For 8 films that contain silicon, work function and density of states near the Fermi level were calculated with r2SCAN+rVV10 using VASP. The results are listed below. The calculations used structures previously relaxed with r2SCAN.

```
crystal        crystal structure    film  work function (eV)  DOS within 0.2 eV of the Fermi level (states/eV per atom)
NiSi(001)                  P2_13   8.9 Å               4.862                                                       0.28
Sc2AlSi2(100)             P4/mbm  13.1 Å               3.644                                                       0.44
ZrSi(001)                   Pnma  10.6 Å               3.962                                                       0.64
TiCoSiGe(100)             Pmn2_1   5.7 Å               4.561                                                       0.70
MoSiGe(010)                 Fdd2   4.4 Å               4.390                                                       0.72
HfVSi(100)                P4/nmm   9.1 Å               4.234                                                       0.79
CrMoSi2(001)                P2_1  14.1 Å               4.063                                                       0.77
TiIrSi2(001)              P2_1/m   6.0 Å               5.023                                                       0.77
```

At the top of the density of states near the Fermi level range is HfVSi(100) with 0.79 states/eV per atom. At the bottom is NiSi(001) with 0.28 states/eV per atom. Across these crystals, density of states near the Fermi level and work function vary without a clear connection.